The data set covers 13 crystals of two elements. For each crystal it gives linear thermal expansion coefficient at 300 K and elastic constant C12, calculated with PBE using Quantum ESPRESSO.

| crystal | structure | linear thermal expansion at 300 K (×10⁻⁶/K) | C12 (GPa) |
|---|---|---|---|
| AlAs | zinc blende | 4.8 | 49 |
| BeS | wurtzite | 6.4 | 53 |
| BeS | zinc blende | 6.4 | 61 |
| AlIr | CsCl type | 8.4 | 195 |
| MgO | rock salt | 11.5 | 90 |
| YCu | CsCl type | 13.8 | 49 |
| SrO | rock salt | 14.3 | 47 |
| BaTe | rock salt | 16.3 | 9 |
| MgS | rock salt | 16.3 | 41 |
| Rb2Te | antifluorite | 30.6 | 7 |
| K2O | antifluorite | 35.1 | 11 |
| KCl | rock salt | 39.5 | 6 |
| NaCl | rock salt | 41.7 | 12 |

The elastic constant C12 ranges from 6 GPa for KCl to 195 GPa for AlIr. A larger linear thermal expansion coefficient at 300 K tends to go with a lower elastic constant C12. MgO and AlAs run against this tendency. The linear thermal expansion coefficient at 300 K of MgO is larger, at 11.5 ×10⁻⁶/K against 4.8 ×10⁻⁶/K. Yet its elastic constant C12 is higher, at 90 GPa against 49 GPa.